Let me start with what is in the table: 16 films with (11-20) faces and their mean nearest-neighbour distance, electron affinity, surface energy and minimum direct gap, each value from an unnamed-code calculation with r2SCAN.

```
crystal            crystal structure    film  mean nearest-neighbour distance (Å)  electron affinity (eV)  surface energy (J/m²)  minimum direct gap (eV)
Sr2Au2AsP(11-20)               P-6m2  11.0 Å                                2.697                    3.61                    0.8                    0.223
Al4C3(11-20)                    R-3m   5.0 Å                                1.945                    4.25                    2.1                    0.654
GaIn2As3(11-20)                 P3m1  10.7 Å                                2.533                    4.05                    0.6                    1.070
Cd2PCl(11-20)                    R3m  10.8 Å                                2.473                    3.92                    0.2                    1.177
Ga2SbAs(11-20)                  P3m1   6.3 Å                                2.486                    4.53                    0.5                    1.191
Ga2InAs2P(11-20)                P3m1  10.3 Å                                2.436                    4.05                    0.6                    1.412
AlGaBi2(11-20)                  P3m1   4.5 Å                                2.708                    3.55                    0.3                    1.440
Cd5SeS4(11-20)                   R3m   6.2 Å                                2.499                    3.96                    0.5                    2.094
Ga5As3P2(11-20)                  R3m   3.9 Å                                2.338                    3.61                    0.6                    2.221
MgAlInO4(11-20)                  R3m   5.0 Å                                1.895                    3.57                    1.5                    2.235
Zn2Cd2HgS5(11-20)                R3m   6.0 Å                                2.382                    4.00                    0.4                    2.241
Zn2Cd2SeS3(11-20)                R3m   6.0 Å                                2.374                    3.78                    0.5                    2.289
AlGa2AsP2(11-20)                P3m1   3.9 Å                                2.305                    3.64                    0.7                    2.390
GaAlN2(11-20)                   P3m1   6.3 Å                                1.837                    3.31                    2.2                    2.712
ScTlS2(11-20)               P6_3/mmc   3.7 Å                                2.617                    3.08                    0.4                    2.952
MgCdTe2(11-20)                  P3m1   4.6 Å                                2.741                    3.00                    0.3                    3.066
```

There's a trend here: go to a larger electron affinity and the minimum direct gap tends to be smaller. Not every pair fits. With 4.00 eV, Zn2Cd2HgS5(11-20) has a larger electron affinity than Sr2Au2AsP(11-20) (3.61 eV), and still its minimum direct gap of 2.241 eV is larger than that of Sr2Au2AsP(11-20), 0.223 eV. Look also at Zn2Cd2SeS3(11-20) and AlGaBi2(11-20). With 3.78 eV against 3.55 eV, Zn2Cd2SeS3(11-20) has the larger electron affinity, but its minimum direct gap of 2.289 eV is larger than the 1.440 eV of AlGaBi2(11-20), so this pair breaks the tendency as well.